# Calculated ionisation energy, electron affinity and band gap for sheets that contain sulfur

We calculate the ionisation energy, electron affinity and band gap of 7 sheets that contain sulfur with LDA, using GPAW 26.7.0, and collect the results below. A prior rev-vdW-DF2 relaxation fixes the structures used here.

| crystal | form | ionisation energy (eV) | electron affinity (eV) | band gap (eV) |
|---|---|---|---|---|
| PdS2 | single layer | 5.828 | 4.7 | 1.13 |
| CdSnP2S6 | single layer | 5.811 | 3.9 | 1.86 |
| CrSBr | 2 layers | 5.797 | 5.6 | 0.16 |
| CrPS4 | 2 layers | 5.789 | 5.4 | 0.42 |
| MnSnP2S6 | single layer | 5.660 | 4.7 | 0.94 |
| PtSnSe2S2 | 2 layers | 5.652 | 5.0 | 0.61 |
| GeS | 5 layers | 5.098 | 3.9 | 1.17 |

The band gap and the electron affinity mostly move in opposite directions across the table.